## Calculated transverse speed of sound and Poisson's ratio of crystals of two elements

Below are 12 crystals of two elements. Their transverse speed of sound and Poisson's ratio come from revPBE+D3(BJ) calculations run in CP2K.

| crystal | structure | transverse speed of sound (km/s) | Poisson's ratio |
|---|---|---|---|
| BN | wurtzite | 10.68 | 0.111 |
| MgO | rock salt | 6.19 | 0.161 |
| AlN | wurtzite | 6.14 | 0.244 |
| LuB2 | P6/mmm | 4.37 | 0.117 |
| GaN | wurtzite | 4.16 | 0.260 |
| GaAs | zinc blende | 2.95 | 0.233 |
| InN | wurtzite | 2.71 | 0.327 |
| AlSb | wurtzite | 2.64 | 0.277 |
| ZnO | wurtzite | 2.56 | 0.374 |
| AgSe3 | Im-3m | 1.92 | 0.358 |
| CdSe | zinc blende | 1.51 | 0.386 |
| CdTe | zinc blende | 1.47 | 0.368 |

Crystals with a higher Poisson's ratio mostly have a lower transverse speed of sound, though not in every case. One case against the tendency: MgO has a Poisson's ratio of 0.161 and LuB2 one of 0.117, but the transverse speed of sound of MgO (6.19 km/s) is higher than that of LuB2 (4.37 km/s).